# Films with (11-20) faces: calculated ionisation energy, electron affinity and band gap

I calculated the ionisation energy, electron affinity and band gap of 10 films with (11-20) faces with WC in GPAW and list the results in the table below. The geometries come from an earlier relaxation with PBE, not from the method used for the properties.

| crystal | crystal structure | film | ionisation energy (eV) | electron affinity (eV) | band gap (eV) |
|---|---|---|---|---|---|
| PbSb2O6(11-20) | P-31m | 5.4 Å | 6.7 | 4.3 | 2.371 |
| ZnS(11-20) | wurtzite | 7.7 Å | 6.3 | 3.7 | 2.592 |
| AlGaPN(11-20) | R3m | 7.1 Å | 5.4 | 4.5 | 0.931 |
| Al2InSb2As(11-20) | P3m1 | 6.6 Å | 5.0 | 4.7 | 0.249 |
| In2CS(11-20) | R3m | 7.7 Å | 4.9 | 4.4 | 0.524 |
| GaInSbAs(11-20) | R3m | 6.6 Å | 4.7 | 4.5 | 0.229 |
| Ga2SbAs(11-20) | R3m | 8.5 Å | 4.7 | 3.9 | 0.805 |
| KBiS2(11-20) | R-3m | 4.2 Å | 4.4 | 2.2 | 2.246 |
| LiYNCl(11-20) | R3m | 7.0 Å | 3.7 | 1.7 | 1.998 |
| CsRbH2(11-20) | R-3m | 8.8 Å | 3.1 | 0.8 | 2.212 |

ZnS(11-20) shows the largest band gap in the table, 2.592 eV, while GaInSbAs(11-20) shows the smallest, 0.229 eV. Crystals with a larger electron affinity tend to have a smaller band gap. An exception: PbSb2O6(11-20) has a larger electron affinity than LiYNCl(11-20) (4.3 eV against 1.7 eV), yet its band gap of 2.371 eV is larger than the 1.998 eV of LiYNCl(11-20). The 3 crystals that contain indium have a mean band gap of 0.334 eV, against 1.879 eV for the rest.